Crystals of space group R32: mean nearest-neighbour distance and band gap

Here we look at 8 crystals of space group R32. For each one, the table gives the mean nearest-neighbour distance and band gap, calculated with r2SCAN using VASP 6.6.1.

| crystal | mean nearest-neighbour distance (Å) | band gap (eV) |
|---|---|---|
| ZrNb5N6 | 2.2205 | 0.00 |
| Co2Ru3Mo3 | 2.4448 | 0.00 |
| KLiBi2O6 | 2.1583 | 0.34 |
| Sc5AlN6 | 2.0632 | 1.04 |
| SrAl2B2S7 | 1.9919 | 2.86 |
| ZnSiO3 | 1.8328 | 4.01 |
| RbZn2BO3F2 | 1.7719 | 4.01 |
| LuYAl2O6 | 1.9511 | 5.90 |

- The crystal with the largest mean nearest-neighbour distance is Co2Ru3Mo3 (2.4448 Å), and the one with the smallest mean nearest-neighbour distance is RbZn2BO3F2 (1.7719 Å).
- In this table, a larger mean nearest-neighbour distance mostly comes with a smaller band gap. We should read this as a tendency, since not every pair of crystals follows it.
- One exception is given by LuYAl2O6 and RbZn2BO3F2, with values of mean nearest-neighbour distance of 1.9511 Å and 1.7719 Å and values of band gap of 5.90 eV and 4.01 eV. Here the crystal with the larger mean nearest-neighbour distance, LuYAl2O6, has the larger band gap.